We calculated the outward shift of the neighbours and maximum shift of a host atom of 7 point defects in crystals that contain nitrogen with PBEsol, using GPAW, and collected the results in the table below.

```
crystal    crystal structure                                                                                    defect  mean outward shift of neighbours (Å)  max. shift of a host atom (Å)
AlBN2                   P3m1  B-on-Al antisite (site 2 of 2), −2% biaxial strain in the (0001) plane, cell of 32 atoms                                  -0.2                          0.268
Na2BrN                 P-6m2                                               Na vacancy (next to 6 Br), cell of 31 atoms                                   0.0                          0.185
ScAlIn2N4               Cmmm                                 N vacancy (next to 1 Al, 4 In and 1 Sc), cell of 31 atoms                                   0.0                          0.211
Sc2AlN3                P-3m1                                                       Al-on-Sc antisite, cell of 24 atoms                                  -0.1                          0.078
SiGe3N4O2                 P1                                                O vacancy (next to 2 Ge), cell of 29 atoms                                  -0.3                          0.309
ScCu2IN2               P-6m2                                                              Sc vacancy, cell of 23 atoms                                   0.2                          0.591
BN                  wurtzite                                                               B vacancy, cell of 35 atoms                                   0.1                          0.149
```

By maximum shift of a host atom, the Sc vacancy in ScCu2IN2 comes out on top with 0.591 Å and the Al-on-Sc antisite in Sc2AlN3 at the bottom with 0.078 Å. Sorting by maximum shift of a host atom leaves the outward shift of the neighbours scattered without a visible pattern.